## On the volume per atom and lattice parameter b of crystals of space group Immm that contain nitrogen

The table lists volume per atom and lattice parameter b for 14 crystals of space group Immm that contain nitrogen, calculated with LDA in VASP.

```
crystal   volume per atom (Å³)  b (Å)
Sc3In2N5                 11.48   4.53
Sc2InN3                  11.38   4.50
ZrHf4N5                  11.21   4.47
Sc4InN5                  11.19   4.47
Sc6InN7                  11.12   4.46
Sc2GaN3                  10.41   4.43
Sc2AlN3                  10.08   4.38
TaNb2CN2                 10.54   4.38
TaNb2N3                  10.36   4.36
Sc3Al2N5                  9.94   4.35
ZrMo4N5                  10.18   4.26
AlGa2N3                   8.84   4.13
La2TaN3O                 14.34   4.02
Lu2TaN3O                 12.80   3.94
```

Values of lattice parameter b run from 3.94 Å (Lu2TaN3O) up to 4.53 Å (Sc3In2N5). Sorting by the volume per atom gives no clear trend in the lattice parameter b. Averaged over the 4 crystals that contain tantalum, the lattice parameter b is 4.17 Å. For the rest it is 4.40 Å.